Listed below are 9 crystals of space group Imm2 together with their Debye temperature and minimum optical phonon frequency, as calculated in the unnamed code at the r2SCAN level.

```
crystal,elastic Debye temperature (K),min. optical phonon at Γ (cm⁻¹)
In2AuSb3,113.45,32
ZnHg2Te3,158.76,21
Cu2GeTe3,227.52,49
TaNbP2,471.62,159
LaYAl2O6,684.68,29
TaNbN2,700.38,194
VWN2,721.08,236
TaVN2,739.12,283
VMoN2,867.81,262
```

Of the crystals listed, VMoN2 has the highest Debye temperature (867.81 K) and In2AuSb3 the lowest (113.45 K). There is a tendency, rather than a strict rule, for a higher minimum optical phonon frequency to accompany a higher Debye temperature. The trend does not hold for Cu2GeTe3 and LaYAl2O6. Although the minimum optical phonon frequency of Cu2GeTe3 is higher (49 cm⁻¹ against 29 cm⁻¹), its Debye temperature of 227.52 K is lower than the 684.68 K of LaYAl2O6. The mean Debye temperature is 757.10 K among the 4 crystals that contain nitrogen and 331.21 K among those that do not.